## Calculated maximum atomic spin moment and maximum gap near the Fermi level of point defects in crystals that contain gallium

A table of 8 point defects in crystals that contain gallium is given below, with the maximum atomic spin moment and maximum gap near the Fermi level of each. These quantities were computed with AM05, and SIESTA was used for the calculations. Before these calculations, the crystal structures had been relaxed with r2SCAN.

| crystal | crystal structure | defect | max. spin moment of an atom (μB) | max. gap near the Fermi level (eV) |
|---|---|---|---|---|
| AlGa3O6 | R3 | Zn-doped, cell of 40 atoms | 0.1 | 3.238 |
| ZnAlGaO4 | Imma | Li-doped, cell of 28 atoms | 0.1 | 3.610 |
| GaTeCl | – | Sn-doped, sheet, cell of 36 atoms | 0.3 | 1.153 |
| Al2GaInN4 | P-42m | Ga vacancy, cell of 31 atoms | 0.5 | 1.472 |
| GaCuSe2 | I-42d | 25% Mo | 0.7 | 0.275 |
| Ga2O3 | C2/m | Ga vacancy (4-fold site), cell of 29 atoms | 0.8 | 2.013 |
| LiGa2AgTe4 | I-4 | Mn-doped, cell of 32 atoms | 4.1 | 0.859 |
| Ti2GaCuO6 | R3 | Mn-doped, cell of 40 atoms | 4.3 | 0.957 |

The smallest maximum gap near the Fermi level in this set, 0.275 eV, belongs to GaCuSe2 with 25% Mo, and the largest maximum gap near the Fermi level, 3.610 eV, belongs to Li-doped ZnAlGaO4. When the crystals are compared in pairs, the one with the larger maximum atomic spin moment usually has the smaller maximum gap near the Fermi level. An exception to this tendency is formed by the Ga vacancy in Ga2O3 and Sn-doped GaTeCl. The maximum atomic spin moment of the Ga vacancy in Ga2O3 is larger (0.8 μB against 0.3 μB), yet its maximum gap near the Fermi level (2.013 eV) is larger than that of Sn-doped GaTeCl (1.153 eV). For the 3 crystals that contain aluminium, the maximum gap near the Fermi level averages 2.773 eV. The remaining crystals average 1.051 eV.